### Survey of Fermi velocity and mean nearest-neighbour distance across crystals that contain silicon

This section reports calculated Fermi velocity and mean nearest-neighbour distance for 14 crystals that contain silicon. All values come from PBE calculations carried out in CP2K.

| crystal | structure | mean Fermi velocity (×10⁵ m/s) | mean nearest-neighbour distance (Å) |
|---|---|---|---|
| PtSi | zinc blende | 9.3 | 2.353 |
| PtSi | rock salt | 9.2 | 2.526 |
| SrSi2 | P6/mmm | 6.0 | 2.705 |
| NiSiAs | half-Heusler | 5.8 | 2.470 |
| NbWSiC | P4/mmm | 5.5 | 2.384 |
| VWSi2 | Pmmm | 5.1 | 2.521 |
| CoSi | rock salt | 4.1 | 2.329 |
| TaVSi2 | R-3m | 3.6 | 2.480 |
| WSiC2 | R3m | 3.4 | 1.935 |
| CoSi | P6_3/mmc | 3.3 | 2.245 |
| IrSi | CsCl type | 3.3 | 2.596 |
| NbRuSi | half-Heusler | 3.2 | 2.565 |
| ZrVSi2 | P4/mmm | 2.9 | 2.577 |
| TaPtSi | half-Heusler | 2.5 | 2.599 |

At 9.3 ×10⁵ m/s, the Fermi velocity of PtSi (zinc blende) exceeds that of every other entry, and at 2.5 ×10⁵ m/s, the Fermi velocity of TaPtSi is below all the rest. No clear relationship between the Fermi velocity and the mean nearest-neighbour distance emerges from this table. If the table is divided according to whether the crystals contain platinum, the 3 that do have a mean Fermi velocity of 7.0 ×10⁵ m/s and the rest 4.2 ×10⁵ m/s.